Calculations with r2SCAN+rVV10, carried out in VASP, gave the band gaps of 6 crystals of space group P-42_1m shown in the table. Prior to these calculations, the structures were relaxed with PBEsol. The mean atomic mass column was determined from the composition alone and did not depend on the calculations.

```
crystal  band gap (eV)  mean atomic mass (u)
YAgTe2             1.2                112.99
WS3                0.0                 70.00
BaS3               1.8                 58.38
Hg3Se2             0.0                151.94
GeSnO4             1.6                 42.56
Au3Se2             0.0                149.77
```

On the whole, the band gap and the mean atomic mass moved in opposite directions: crystals whose band gap was larger mostly had a lower mean atomic mass. The trend was broken by YAgTe2 and WS3: although the band gap was larger for YAgTe2 (1.2 eV) than for WS3 (0.0 eV), the mean atomic mass of YAgTe2 was higher, at 112.99 u against 70.00 u.